Calculated density of states near the Fermi level, formation energy and volume per atom for crystals that contain tantalum

Below are 8 crystals that contain tantalum. For each one, the table shows the density of states near the Fermi level, formation energy and volume per atom that come out of our LDA calculations in the unnamed plane-wave code.

| crystal | structure | DOS within 0.2 eV of the Fermi level (states/eV per atom) | formation energy (eV/atom) | volume per atom (Å³) |
|---|---|---|---|---|
| TaN | WC type | 0.038 | −1.5424 | 10.432 |
| TiTaO4 | Cmmm | 0.593 | −3.2127 | 10.790 |
| Sr2TiTaO6 | P4/mmm | 0.194 | −3.4366 | 12.094 |
| TaN | wurtzite | 0.214 | −1.0675 | 12.536 |
| Ti2TaCu3 | P3m1 | 1.017 | 0.1549 | 13.827 |
| TaVSi2As2 | P4mm | 0.250 | −0.5544 | 14.603 |
| TaW | Cmmm | 0.657 | −0.0757 | 16.145 |
| TaSnS4 | P2/m | 0.390 | −0.8037 | 20.572 |

If we scan the density of states near the Fermi level column, Ti2TaCu3 comes out on top and TaN (WC type) ends up at the bottom. If we compare any two crystals, the one with the higher density of states near the Fermi level most often has the higher formation energy as well. TiTaO4 breaks this: its density of states near the Fermi level is 0.593 states/eV per atom against 0.214 states/eV per atom for TaN (wurtzite), so it has the higher density of states near the Fermi level, yet its formation energy of −3.2127 eV/atom is lower than the −1.0675 eV/atom of TaN (wurtzite). Among these crystals, 3 contain titanium. Their density of states near the Fermi level averages 0.601 states/eV per atom, compared with 0.310 states/eV per atom for the others. LDA tends to underestimate volumes a little, and that pushes the densities slightly above measured values.